## Results for crystals of space group Cmcm: densities of states near the Fermi level

We calculated the densities of states near the Fermi level of 15 crystals of space group Cmcm with PBE. The runs were done in VASP 6.6.1. The table below collects the results. The geometries come from an earlier relaxation with PBEsol. The calculations do not produce the mean atomic mass. We obtain it from the formula of each crystal.

```
crystal	mean atomic mass (u)	DOS within 0.2 eV of the Fermi level (states/eV per atom)
MgSnH3	29.21	0.16
RhRu2	101.68	0.83
ZrSi	59.65	0.28
HfSi2	78.22	0.23
ScCrGe2	60.55	0.77
AlMoB	44.58	0.23
LuCrGe2	93.06	0.74
Ti3Sn	65.58	0.93
WC	97.93	0.43
HfGe2	107.92	0.27
CaBi2	152.68	0.37
WSiGe	94.85	0.15
Zn2PdPt	108.06	0.19
CaSi	34.08	0.45
YAlSi	47.99	0.28
```

We find no clear trend between the density of states near the Fermi level and the mean atomic mass. The density of states near the Fermi level spans from 0.15 states/eV per atom for WSiGe to 0.93 states/eV per atom for Ti3Sn.